**Minimum direct gap and surface energy of films with (100) faces that contain oxygen**

The values in this table are calculated minimum direct gap and surface energy for 10 films with (100) faces that contain oxygen, obtained with PBEsol as implemented in Quantum ESPRESSO.

```
crystal,crystal structure,film,minimum direct gap (eV),surface energy (J/m²)
BAsO4(100),I-4,4.5 Å,2.79,1.44
Ba2CaB2O6(100),C2/m,4.2 Å,2.28,0.93
SrCaTi2O6(100),I-42m,5.4 Å,3.30,0.92
Ti2O3(100),Pnma,3.9 Å,0.49,1.23
YScO3(100),C2/m,11.6 Å,3.70,0.85
AgIO4(100),I-42m,7.8 Å,0.29,0.13
SnSiO4(100),Pmn2_1,5.9 Å,1.42,0.94
Mg2Sn3O8(100),C2/m,4.9 Å,2.90,0.58
TiSiO4(100),Cmmm,9.4 Å,0.73,0.92
MgZn3O4(100),Imm2,6.9 Å,1.35,1.18
```

The highest surface energy in the table belongs to BAsO4(100), at 1.44 J/m², and the lowest to AgIO4(100), at 0.13 J/m². Sorting the crystals by minimum direct gap reveals no clear pattern in the surface energy.